Listed below are 11 films that contain nickel with their density of states near the Fermi level and mean nearest-neighbour distance, as obtained from PBE calculations in Quantum ESPRESSO.

```
crystal          crystal structure                    film  DOS within 0.2 eV of the Fermi level (states/eV per atom)  mean nearest-neighbour distance (Å)
NiPdB(100)                  Pmn2_1                   4.6 Å                                                      0.585                               1.9736
Zn2AlNi3(101)               P4/mmm                   8.0 Å                                                      0.524                               2.4469
CoNiCu(010)                   Imm2                   7.2 Å                                                      1.239                               2.4449
Ni3Si2Ge(001)                    –  8 Å, Ge at the surface                                                      0.397                               2.2971
BaCoNiAs2(100)               I-4m2                   8.1 Å                                                      0.687                               2.5074
Zn2NiCu(110)                P4/mmm                   3.8 Å                                                      0.445                               2.4714
Al5Ni3Cu2(110)              P4/mmm                   6.2 Å                                                      0.482                               2.4859
LiNiO2(001)               I4_1/amd                   6.3 Å                                                      0.523                               1.9398
YNi2Ge2(100)                I4/mmm                   6.1 Å                                                      0.684                               2.4482
AlNi(110)                CsCl type                  10.2 Å                                                      0.510                               2.4639
NiPdTeSe(11-20)               P3m1                   7.9 Å                                                      0.612                               2.4743
```

Among the listed crystals, the mean nearest-neighbour distance of BaCoNiAs2(100) is largest and that of LiNiO2(001) is smallest, with 2.5074 Å and 1.9398 Å respectively. In this table, the mean nearest-neighbour distance does not follow the density of states near the Fermi level in any clear way. Although the density of states near the Fermi level is almost equal for Zn2AlNi3(101) and LiNiO2(001), at 0.524 states/eV per atom and 0.523 states/eV per atom, the mean nearest-neighbour distance differs markedly: 2.4469 Å for Zn2AlNi3(101) against 1.9398 Å for LiNiO2(001).